Gap between filled and empty levels and maximum atomic spin moment of point defects in crystals that contain silicon: calculated values

Scope: 11 point defects in crystals that contain silicon. Quantities: gap between filled and empty levels and maximum atomic spin moment. Method: PBE+D3, run in CP2K. Before these calculations, all structures had been relaxed with PBEsol.

```json
[
  {"crystal": "MgSiN2", "crystal structure": "Pna2_1", "defect": "25% Al", "gap between filled and empty levels (eV)": 0.000, "max. spin moment of an atom (μB)": 0.2},
  {"crystal": "MgZnSi2O6", "crystal structure": "R3", "defect": "Sb-doped, cell of 40 atoms", "gap between filled and empty levels (eV)": 0.146, "max. spin moment of an atom (μB)": 0.4},
  {"crystal": "SiO2", "crystal structure": "P4_12_12", "defect": "Sb-doped, cell of 24 atoms", "gap between filled and empty levels (eV)": 0.811, "max. spin moment of an atom (μB)": 0.5},
  {"crystal": "SrSi6N8", "crystal structure": "Imm2", "defect": "12.5% C", "gap between filled and empty levels (eV)": 0.561, "max. spin moment of an atom (μB)": 0.8},
  {"crystal": "SnSiO4", "crystal structure": "P2", "defect": "4.17% N", "gap between filled and empty levels (eV)": 0.985, "max. spin moment of an atom (μB)": 0.8},
  {"crystal": "SiC", "crystal structure": "zinc blende", "defect": "C interstitial, cell of 55 atoms", "gap between filled and empty levels (eV)": 0.000, "max. spin moment of an atom (μB)": 0.0},
  {"crystal": "Si2N2O", "crystal structure": "Cmc2_1", "defect": "Si vacancy, cell of 29 atoms", "gap between filled and empty levels (eV)": 0.333, "max. spin moment of an atom (μB)": 0.9},
  {"crystal": "Si2GeN4", "crystal structure": "Pm", "defect": "6.25% S", "gap between filled and empty levels (eV)": 0.396, "max. spin moment of an atom (μB)": 0.4},
  {"crystal": "Si3SnO8", "crystal structure": "C2", "defect": "Si vacancy (site 2 of 2), cell of 23 atoms", "gap between filled and empty levels (eV)": 0.899, "max. spin moment of an atom (μB)": 0.9},
  {"crystal": "Si3N4", "crystal structure": "P6_3/m", "defect": "close pair of C dopants, cell of 28 atoms", "gap between filled and empty levels (eV)": 0.646, "max. spin moment of an atom (μB)": 0.9},
  {"crystal": "Si3Ge3N8", "crystal structure": "Pm", "defect": "Sb-doped, cell of 28 atoms", "gap between filled and empty levels (eV)": 0.000, "max. spin moment of an atom (μB)": 0.4}
]
```

Averaged over the 5 crystals that contain oxygen, the gap between filled and empty levels is 0.635 eV. Over the remaining crystals it is 0.267 eV. Most crystals with a larger gap between filled and empty levels also show a larger maximum atomic spin moment. One exception is Sb-doped SiO2 against the Si vacancy in Si2N2O: Sb-doped SiO2 has the larger gap between filled and empty levels (0.811 eV against 0.333 eV), yet its maximum atomic spin moment is smaller (0.5 μB against 0.9 μB).